For 6 crystals that contain copper, I give the elastic constant C44, transverse speed of sound and minimum direct gap below. These are calculated values, obtained with r2SCAN+rVV10 as implemented in the unnamed plane-wave code.

```
crystal            C44 (GPa)  transverse speed of sound (km/s)  minimum direct gap (eV)
TaCu3S4 (P-43m)         20.8                               2.3                      2.5
ScAlCu2O4 (P-3m1)       27.7                               3.5                      2.4
TaCu3Se4 (P-43m)        21.7                               2.0                      2.2
AlInCu2O4 (P-3m1)       26.1                               3.0                      1.8
TaCu3Te4 (P-43m)        25.8                               1.9                      1.7
Cu3AgO2 (R-3m)           4.5                               1.2                      1.0
```

The highest elastic constant C44 in the table belongs to ScAlCu2O4, at 27.7 GPa, and the lowest to Cu3AgO2, at 4.5 GPa. Where the elastic constant C44 is higher, the transverse speed of sound is usually higher too. Compare TaCu3Te4 with TaCu3S4: TaCu3Te4 has the higher elastic constant C44 (25.8 GPa versus 20.8 GPa), but a transverse speed of sound (1.9 km/s) that is lower than that of TaCu3S4 (2.3 km/s). AlInCu2O4 and TaCu3Te4 have nearly the same elastic constant C44 (26.1 GPa and 25.8 GPa), but clearly different transverse speeds of sound: 3.0 km/s and 1.9 km/s.